## Films that contain tungsten: mean nearest-neighbour distance, work function and surface energy

Below you'll find the mean nearest-neighbour distance, work function and surface energy of 14 films that contain tungsten. Everything was calculated in VASP at the r2SCAN level.

```
crystal         crystal structure    film  mean nearest-neighbour distance (Å)  work function (eV)  surface energy (J/m²)
HfWC(11-20)                  P3m1   4.6 Å                               2.0979                3.47                    3.1
AlWMo(100)                   I4mm   4.8 Å                               2.5726                3.92                    3.1
NbWSi2Ge2(100)               C2/m   4.1 Å                               2.5274                4.50                    1.7
NbWMo(010)                   Fmm2   4.5 Å                               2.6056                4.54                    2.9
W5Mo(010)                    Cmmm   4.5 Å                               2.6039                4.64                    3.3
NbW(010)                     Cmmm  11.3 Å                               2.7511                4.67                    2.8
WMo2(100)                    Fmmm   4.7 Å                               2.5777                4.01                    3.9
W2Si3Ge(010)                 Amm2   4.6 Å                               2.5361                4.55                    2.2
TaW3Si8(001)                 C2/m   4.0 Å                               2.5109                4.50                    2.4
W3Mo4(110)                   C2/m   4.3 Å                               2.4792                4.33                    3.3
CoWP(001)                    Pnma  13.4 Å                               2.2363                4.32                    2.6
ReW3(010)                    Immm   6.6 Å                               2.6709                4.91                    3.4
W3Mo2(010)                   Fmmm   4.5 Å                               2.5870                4.60                    3.1
WMo2C3(010)                    Cm   5.8 Å                               2.0882                4.43                    3.7
```

- In most cases, a crystal with a larger work function also has a larger mean nearest-neighbour distance.
- TaW3Si8(001) and WMo2(100) don't follow the trend. The work function of TaW3Si8(001) is 4.50 eV, that of WMo2(100) 4.01 eV, yet TaW3Si8(001) has the smaller mean nearest-neighbour distance: 2.5109 Å against 2.5777 Å.
- The range of work function runs from 3.47 eV for HfWC(11-20) up to 4.91 eV for ReW3(010).